## Films with (100) faces: electron affinity, ionisation energy, mean nearest-neighbour distance and surface energy

The table below gives the electron affinity, ionisation energy, mean nearest-neighbour distance and surface energy of 13 films with (100) faces, calculated with PBEsol in the unnamed code.

\begin{tabular}{lrrrrrr}
\hline
crystal & crystal structure & film & electron affinity (eV) & ionisation energy (eV) & mean nearest-neighbour distance (Å) & surface energy (J/m²) \\
\hline
CuSbS2(100) & Pnma & 12.0 Å & 4.843 & 5.1 & 2.327 & 0.47 \\
BeAg2SnS4(100) & I-4 & 5.6 Å & 3.741 & 5.6 & 2.200 & 0.60 \\
Mg2AlAgS4(100) & I-42m & 8.5 Å & 4.644 & 6.3 & 2.290 & 0.90 \\
GeSn4Te5(100) & I4 & 19.7 Å & 3.884 & 4.3 & 2.933 & 0.33 \\
MgZnHgTe3(100) & Imm2 & 6.7 Å & 3.864 & 5.1 & 2.685 & 0.30 \\
Cu2SiTe3(100) & Imm2 & 4.2 Å & 3.960 & 4.6 & 2.464 & 0.36 \\
ZnCd2Te3(100) & Imm2 & 8.9 Å & 3.712 & 5.3 & 2.658 & 0.27 \\
GeO2(100) & rutile & 6.6 Å & 6.071 & 8.5 & 1.847 & 1.05 \\
Sr2MgB2O6(100) & C2/m & 11.8 Å & 1.030 & 4.5 & 1.657 & 0.99 \\
Cu2GeS3(100) & Imm2 & 9.4 Å & 4.915 & 5.2 & 2.216 & 0.42 \\
LaBiTeO2(100) & I4mm & 8.1 Å & 2.595 & 4.0 & 2.387 & 0.79 \\
Sr5TeSe4(100) & I4/m & 5.0 Å & 2.081 & 4.5 & 2.981 & 0.53 \\
SiGeO4(100) & P2\_1 & 13.0 Å & 5.646 & 7.0 & 1.632 & 1.40 \\
\hline
\end{tabular}

The ionisation energy and the electron affinity broadly rise together: entries whose ionisation energy is higher mostly have an electron affinity that is larger too. One departure from the trend involves ZnCd2Te3(100) and Cu2SiTe3(100). The ionisation energy is 5.3 eV for ZnCd2Te3(100) and 4.6 eV for Cu2SiTe3(100), whereas the electron affinity is 3.712 eV and 3.960 eV respectively, so the electron affinity of ZnCd2Te3(100) is smaller despite its higher ionisation energy. Another exception is found in BeAg2SnS4(100) and CuSbS2(100). Although BeAg2SnS4(100) has the higher ionisation energy, at 5.6 eV compared with 5.1 eV, its electron affinity is smaller, being 3.741 eV against 4.843 eV for CuSbS2(100). Of the crystals listed, GeO2(100) has the largest electron affinity, at 6.071 eV, and Sr2MgB2O6(100) the smallest electron affinity, at 1.030 eV. If the table is divided according to whether the crystals contain germanium, the 4 that do have a mean electron affinity of 5.129 eV and the rest 3.386 eV.